### Table of crystals that contain zirconium with formation energy, transverse speed of sound, Poisson's ratio and density

We tabulate the formation energy, transverse speed of sound, Poisson's ratio and density for 14 crystals that contain zirconium. Every entry was calculated. The method is SevenNet-l3i5, and the program is SevenNet 0.13.0.

| crystal | structure | formation energy (eV/atom) | transverse speed of sound (km/s) | Poisson's ratio | density (g/cm³) |
|---|---|---|---|---|---|
| ZrHfO4 | C2/m | -3.445 | 2.566 | 0.39 | 6.364 |
| BaSrZr2O6 | Pmm2 | -3.213 | 3.651 | 0.28 | 5.522 |
| BaSrZrTiO6 | Pmm2 | -3.161 | 3.636 | 0.27 | 5.425 |
| Zr2TiSiO8 | Cmmm | -2.949 | 4.673 | 0.30 | 4.740 |
| ZrNb3O8 | Cmmm | -2.502 | 2.882 | 0.40 | 6.354 |
| Ba2ZrPbO6 | P4/mmm | -2.461 | 3.240 | 0.26 | 6.982 |
| ZrHfSn2O8 | Pm | -2.445 | 2.577 | 0.33 | 7.215 |
| Zr2GeSnO8 | Immm | -2.422 | 3.908 | 0.30 | 5.663 |
| ZrHfN2 | P4/nmm | -1.757 | 3.424 | 0.29 | 10.321 |
| ZrNbN2 | P-6 | -1.255 | 3.860 | 0.32 | 7.080 |
| Zr4PdPt3Si4 | Pm | -1.126 | 2.465 | 0.35 | 9.721 |
| ZrHf3Si2Ge2 | Pm | -0.770 | 2.411 | 0.30 | 9.545 |
| ZrTi2NbSi8 | Cm | -0.582 | 3.948 | 0.30 | 4.614 |
| ZrIr3B2 | P6/mmm | -0.555 | 2.307 | 0.37 | 14.447 |

Crystals with a higher transverse speed of sound mostly have a lower density. This is a tendency, not a strict rule. An exception: ZrHfN2 has a transverse speed of sound of 3.424 km/s, above the 2.566 km/s of ZrHfO4. Its density, 10.321 g/cm³, is higher than the 6.364 g/cm³ of ZrHfO4.